On the density, volume per atom and density of states near the Fermi level of crystals that contain tin

The table below lists the density, volume per atom and density of states near the Fermi level of 13 crystals that contain tin, all calculated at the LDA level with SIESTA 5.4.2.

| crystal | structure | density (g/cm³) | volume per atom (Å³) | DOS within 0.2 eV of the Fermi level (states/eV per atom) |
|---|---|---|---|---|
| NiSnSb | Pmn2_1 | 8.303 | 19.94 | 0.30 |
| CdSnTeSe | R3m | 6.938 | 26.19 | 0.19 |
| CuSn3O4 | Amm2 | 6.136 | 16.36 | 0.25 |
| Cd2SnTeSe2 | P3m1 | 7.081 | 24.59 | 0.13 |
| SnCN2 | P6_3/mmc | 4.204 | 15.68 | 0.06 |
| Au5Sn | R32 | 17.321 | 17.63 | 0.26 |
| ZnSnSb2 | R3m | 5.766 | 30.79 | 0.12 |
| Si3Sn2C3 | R3m | 4.923 | 15.08 | 0.24 |
| CdSn3O4 | Amm2 | 6.644 | 16.64 | 0.06 |
| CdSn2As2 | R-3m | 7.013 | 23.66 | 0.26 |
| YSn3 | Fm-3m | 7.027 | 26.29 | 0.70 |
| LiAu2Sn2Pb | R3m | 10.076 | 23.22 | 0.47 |
| PtSnTe2S2 | P2/m | 7.419 | 23.62 | 0.30 |

The extremes of density are found in Au5Sn (17.321 g/cm³) and SnCN2 (4.204 g/cm³). The density of states near the Fermi level and the density broadly rise together: where the one is higher, the other is usually higher as well. Compare YSn3 with Au5Sn. With 0.70 states/eV per atom against 0.26 states/eV per atom, YSn3 has a higher density of states near the Fermi level, yet its density of 7.027 g/cm³ is lower than the 17.321 g/cm³ of Au5Sn. The tendency is also broken by CuSn3O4 and Cd2SnTeSe2. Of the two, CuSn3O4 has the higher density of states near the Fermi level, 0.25 states/eV per atom as against 0.13 states/eV per atom, while its density (6.136 g/cm³) is nonetheless lower than that of Cd2SnTeSe2 (7.081 g/cm³). With LDA, calculated volumes are generally a little smaller than measured ones, and the densities correspondingly a little larger.